The table below lists the density and lattice parameter a of 11 crystals with the spinel structure, calculated with r2SCAN+rVV10 in the unnamed code. The mean atomic mass was not a result of the calculations. It follows from the formula.

| crystal | density (g/cm³) | mean atomic mass (u) | a (Å) |
|---|---|---|---|
| Cr2CdS4 | 4.257 | 49.23 | 10.245 |
| ZnCr2S4 | 3.993 | 42.52 | 9.967 |
| Al2CdS4 | 3.615 | 42.09 | 10.268 |
| Na2WO4 | 5.291 | 41.97 | 9.036 |
| MnCr2S4 | 3.711 | 41.02 | 10.092 |
| Ga2CoO4 | 6.056 | 37.48 | 8.318 |
| CoNi2O4 | 5.958 | 34.33 | 8.122 |
| Fe2CoO4 | 5.208 | 33.52 | 8.427 |
| V2CoO4 | 5.104 | 32.12 | 8.364 |
| Na2MoO4 | 3.733 | 29.42 | 9.016 |
| Al2CoO4 | 4.459 | 25.27 | 8.077 |

There was a general trend in the table for the lattice parameter a to be larger when the mean atomic mass was higher. The trend did not hold for Ga2CoO4 and Na2MoO4: Ga2CoO4 had the higher mean atomic mass (37.48 u, against 29.42 u for Na2MoO4), but its lattice parameter a, 8.318 Å, was smaller than that of Na2MoO4, 9.016 Å. We split the table into the 4 crystals that contain sulfur and the rest. Their mean lattice parameters a were 10.143 Å and 8.480 Å. At the top of the range for lattice parameter a was Al2CdS4 with 10.268 Å. At the bottom was Al2CoO4 with 8.077 Å.